## Calculated work function and density of states near the Fermi level of films with (001) faces

Here you'll find 12 films with (001) faces. For each, the work function and density of states near the Fermi level were calculated with PBEsol+SOC in GPAW 26.7.0. Before these calculations, all structures had been relaxed with PBE.

| crystal | crystal structure | film | work function (eV) | DOS within 0.2 eV of the Fermi level (states/eV per atom) |
|---|---|---|---|---|
| TaNb2C3(001) | I4/mmm | 13.4 Å | 3.7 | 0.324 |
| Rh3Ge2Sb(001) | – | 10 Å, Sb at the surface | 4.7 | 0.509 |
| Rh3Ge2As(001) | – | 10 Å, As at the surface | 4.9 | 0.533 |
| Rh3SiGe2(001) | – | 10 Å, Si at the surface | 4.7 | 0.540 |
| Mo3Si2Ge4(001) | – | 12 Å, Si at the surface | 4.5 | 0.540 |
| RhGe(001) | – | 10 Å, Ge at the surface | 4.6 | 0.559 |
| ScAu2(001) | – | 13 Å, Au at the surface | 4.9 | 0.565 |
| MoGe2(001) | – | 12 Å, Ge at the surface | 4.5 | 0.674 |
| InNi3CuSn(001) | – | 13 Å, In at the surface | 4.3 | 0.690 |
| Ni3CuSn2(001) | – | 13 Å, Sn at the surface | 4.5 | 0.750 |
| Al2Mo3Ge4(001) | – | 12 Å, Al at the surface | 3.5 | 0.769 |
| Mo3Ge4As2(001) | – | 12 Å, As at the surface | 4.8 | 0.782 |

At 0.782 states/eV per atom, the density of states near the Fermi level of Mo3Ge4As2(001) is the highest density of states near the Fermi level here. The lowest density of states near the Fermi level is that of TaNb2C3(001), at 0.324 states/eV per atom. In this table, the work function and the density of states near the Fermi level don't seem to be related in any clear way. The 4 crystals that contain molybdenum have a mean density of states near the Fermi level of 0.691 states/eV per atom, the others one of 0.559 states/eV per atom.